This table holds the mean nearest-neighbour distance, electron affinity and minimum direct gap of 16 films with (0001) faces, calculated with LDA in VASP.

| crystal | crystal structure | film | mean nearest-neighbour distance (Å) | electron affinity (eV) | minimum direct gap (eV) |
|---|---|---|---|---|---|
| NaLiNb2O6(0001) | – | 9 Å, Na at the surface | 1.9297 | 1.163 | 4.0 |
| Al2O3(0001) | R-3c | 12.9 Å | 1.8052 | 1.877 | 4.8 |
| Al3InO6(0001) | – | 9 Å, In at the surface | 1.8236 | 2.771 | 1.9 |
| LiNbO3(0001) | R-3 | 4.6 Å | 1.8899 | 2.849 | 4.1 |
| LaCl3(0001) | P6_3/m | 10.8 Å | 2.7932 | 3.119 | 3.9 |
| MgSnO3(0001) | R-3 | 13.9 Å | 1.9932 | 3.232 | 3.2 |
| Si15Sb2N18(0001) | – | 7 Å, Sb at the surface | 1.7856 | 3.932 | 1.5 |
| Si3N4(0001) | – | 7 Å, N at the surface | 1.6731 | 4.169 | 1.9 |
| Bi(0001) | R-3m | 3.8 Å | 3.0535 | 4.467 | 0.5 |
| Si15P2N18(0001) | – | 7 Å, P at the surface | 1.7057 | 4.626 | 1.7 |
| MgCd2Sn3O9(0001) | – | 15 Å, Mg at the surface | 2.0375 | 4.709 | 1.7 |
| Si3Br(0001) | – | 10 Å, H-capped, Br at the surface | 2.2805 | 4.747 | 1.1 |
| CdSnO3(0001) | – | 15 Å, Cd at the surface | 2.0703 | 5.113 | 1.5 |
| Te(0001) | P3_121 | 11.9 Å | 3.0386 | 5.190 | 0.5 |
| GeO2(0001) | P3_221 | 11.3 Å | 1.7384 | 5.528 | 3.0 |
| Si3F(0001) | – | 10 Å, H-capped, F at the surface | 1.9746 | 6.064 | 0.9 |

The 8 crystals that contain oxygen have a mean minimum direct gap of 3.0 eV, the others one of 1.5 eV. Sorting by minimum direct gap roughly reverses the order by electron affinity, since larger minimum direct gaps tend to come with smaller electron affinities. One pair that does not fit is GeO2(0001) (minimum direct gap 3.0 eV, electron affinity 5.528 eV) and Bi(0001) (minimum direct gap 0.5 eV, electron affinity 4.467 eV). The minimum direct gap of GeO2(0001) is larger, and still its electron affinity is larger.